## Summary: band gap and effective hole mass of crystals that contain oxygen

I calculated the band gap and effective hole mass of 11 crystals that contain oxygen with PBE, using SIESTA 5.4.2, and the values are collected below. The calculations start from structures previously relaxed with r2SCAN. The mean atomic mass is taken from the formula and is not an output of the calculations. Whether every crystal here can be made is not something these calculations show. Some of them exist only on paper.

| crystal | structure | band gap (eV) | hole mass (mₑ) | mean atomic mass (u) |
|---|---|---|---|---|
| LuNbO4 | Cmmm | 2.183 | 3.13 | 55 |
| Si2SnPbO8 | Pm | 0.684 | 2.64 | 43 |
| ScAlSi2O7 | C2 | 4.526 | 2.42 | 22 |
| NaCa4AsO3 | P-6m2 | 0.920 | 2.36 | 34 |
| La2Ag2Si3O10 | I4/mmm | 0.957 | 1.96 | 43 |
| ScTaO4 | I4_1/a | 3.766 | 1.70 | 48 |
| Hf2Si2SO7 | Cm | 3.362 | 1.55 | 46 |
| Sr3Hf2SnO9 | P4/mmm | 2.916 | 1.31 | 59 |
| LaNbO4 | Cmmm | 1.909 | 1.30 | 49 |
| Ta3SbN4O4 | Cm | 2.156 | 1.10 | 65 |
| LuZrNO2 | Pmma | 0.944 | 0.52 | 62 |

- As a tendency, the crystals whose effective hole mass is larger have a lower mean atomic mass.
- One exception is LuNbO4: its effective hole mass is larger than that of La2Ag2Si3O10 (3.13 mₑ against 1.96 mₑ), yet its mean atomic mass is higher (55 u against 43 u).
- The effective hole mass ranges from 0.52 mₑ for LuZrNO2 to 3.13 mₑ for LuNbO4.